Computed values of the band gap and ionisation energy are given for 8 films with (001) faces. We used LDA within VASP 6.6.1.

| crystal | crystal structure | film | band gap (eV) | ionisation energy (eV) |
|---|---|---|---|---|
| SiO2(001) | – | 9 Å, O at the surface | 3.611 | 8.145 |
| Ta2O5(001) | C2/m | 13.8 Å | 2.056 | 6.726 |
| Si(001) | diamond | 12.3 Å, H-capped | 0.957 | 5.062 |
| LiBeAs(001) | P4/nmm | 12.1 Å | 1.083 | 3.429 |
| MgSiO3(001) | Pnma | 7.1 Å | 3.466 | 6.977 |
| ZrHfO4(001) | P2_1/c | 5.3 Å | 3.501 | 7.027 |
| MgTi2O5(001) | Cmcm | 9.9 Å | 2.243 | 6.364 |
| PdPtSe2S2(001) | P2_1/c | 5.6 Å | 0.817 | 5.360 |

SiO2(001) has the largest band gap in the table, at 3.611 eV. PdPtSe2S2(001) has the smallest, at 0.817 eV. Crystals with a higher ionisation energy tend to have a larger band gap. The trend is not strict. The trend does not hold for PdPtSe2S2(001) and LiBeAs(001). PdPtSe2S2(001) has an ionisation energy of 5.360 eV, which is higher than the 3.429 eV of LiBeAs(001). Its band gap of 0.817 eV is still smaller than the 1.083 eV of LiBeAs(001). For the 5 crystals that contain oxygen, the band gap averages 2.975 eV. For the others, it averages 0.952 eV.